I ran PET-OMAD-S calculations in UPET for 20 crystals of space group P-3m1 that contain arsenic, and the table gives the resulting volume per atom and density. The mean atomic mass was not a result of the calculations but followed from the formula.

\begin{tabular}{lrrr}
\hline
crystal & volume per atom (Å³) & mean atomic mass (u) & density (g/cm³) \\
\hline
CaMg2As2 & 22.9 & 48 & 3.5 \\
Mg3As2 & 21.0 & 45 & 3.5 \\
CaMg2SbAs & 25.3 & 57 & 3.8 \\
CaBe2As2 & 17.3 & 42 & 4.0 \\
MgBe2As2 & 15.7 & 38 & 4.1 \\
BaMg2As2 & 26.5 & 67 & 4.2 \\
Al2SbAs & 20.4 & 63 & 5.1 \\
GaAl3As4 & 18.3 & 56 & 5.1 \\
CaZn2As2 & 20.4 & 64 & 5.2 \\
CaCd2As2 & 23.5 & 83 & 5.9 \\
SrCu2As2 & 20.0 & 73 & 6.0 \\
V4AsPC2 & 11.2 & 42 & 6.2 \\
Nb2BiAsS4 & 19.9 & 75 & 6.2 \\
In3AsP2 & 21.1 & 80 & 6.3 \\
AlIn2As3 & 21.1 & 80 & 6.3 \\
BaCd2As2 & 26.8 & 102 & 6.4 \\
GaIn2As3 & 21.2 & 87 & 6.8 \\
BaPb2As2 & 31.6 & 140 & 7.4 \\
SrHg2As2 & 25.3 & 128 & 8.4 \\
BaSrPt2As2 & 24.3 & 127 & 8.7 \\
\hline
\end{tabular}

Averaged over the 5 crystals that contain magnesium, the density was 3.8 g/cm³. For the others the mean was 6.3 g/cm³. There was a general tendency for a higher mean atomic mass to go with a higher density. One exception was BaMg2As2: its mean atomic mass was higher than that of V4AsPC2 (67 u against 42 u), yet its density was lower (4.2 g/cm³ against 6.2 g/cm³). Density is the mean atomic mass over the volume per atom. For BaMg2As2 the volume per atom was 26.5 Å³, against 11.2 Å³ for V4AsPC2, which was enough to make BaMg2As2 the less dense crystal even with its heavier atoms.